## Calculated minimum direct gaps of crystals that contain sulfur

Calculations with r2SCAN in GPAW 26.7.0 yield the minimum direct gaps of 12 crystals that contain sulfur, which the table collects. The geometries come from an earlier relaxation with PBE+D3(BJ). The mean atomic mass is not a result of the calculations but follows directly from the formula.

| crystal | mean atomic mass (u) | minimum direct gap (eV) |
|---|---|---|
| W2Mo2Se3S5 (Cm) | 79.73 | 1.49 |
| W2Mo2SeS7 (Pm) | 71.91 | 1.55 |
| MoS2 (R3m) | 53.36 | 1.87 |
| HfS2 (CdI2 type) | 80.87 | 2.13 |
| WTeS (P6_3mc) | 114.50 | 1.65 |
| W4SeS7 (Cm) | 86.56 | 1.60 |
| SnSeS (C2/m) | 76.58 | 1.26 |
| TiPtSe2S2 (P2/m) | 77.50 | 0.43 |
| Ga2SeS (P3m1) | 62.62 | 1.65 |
| PtSnS4 (C2/m) | 73.67 | 1.42 |
| WTeS (R3m) | 114.50 | 1.59 |
| PtSnS4 (P2/m) | 73.67 | 1.29 |

Of the crystals in the table, HfS2 has the largest minimum direct gap, 2.13 eV, and TiPtSe2S2 the smallest minimum direct gap, 0.43 eV. Between minimum direct gap and mean atomic mass, the values in the table reveal no clear connection. Although the minimum direct gap of W4SeS7 (1.60 eV) is close to that of WTeS (R3m) (1.59 eV), their mean atomic masses differ clearly, at 86.56 u and 114.50 u. The mean minimum direct gap is 1.05 eV for the 3 crystals that contain platinum and 1.64 eV for the others.